We calculated the electron affinity and band gap of 8 films that contain oxygen with PW91. The calculations were run in GPAW 26.7.0. The results are in the table. Before these calculations, the structures had been relaxed with a different method, PBE.

| crystal | crystal structure | film | electron affinity (eV) | band gap (eV) |
|---|---|---|---|---|
| HfO2(100) | P4_2/nmc | 9.0 Å | 2.0 | 3.090 |
| LiBO2(110) | I-42d | 6.0 Å | 1.2 | 5.309 |
| SnO2(100) | Pbcn | 7.2 Å | 6.7 | 1.115 |
| SiO2(001) | rutile | 8.1 Å | 4.5 | 2.238 |
| Ta2O5(100) | Cmmm | 7.7 Å | 4.2 | 2.325 |
| Li2O(110) | antifluorite | 8.2 Å | 1.5 | 3.339 |
| BaWO4(001) | I4_1/a | 6.5 Å | 2.3 | 4.556 |
| Al2O3(0001) | R-3c | 6.6 Å | 2.0 | 4.886 |

There is a trend in the table. Crystals with a larger band gap tend to have a smaller electron affinity. An exception is BaWO4(001). Its band gap is larger than that of HfO2(100), at 4.556 eV against 3.090 eV. Its electron affinity is larger, though, at 2.3 eV against 2.0 eV. The largest band gap belongs to LiBO2(110), with 5.309 eV. The smallest band gap belongs to SnO2(100), with 1.115 eV.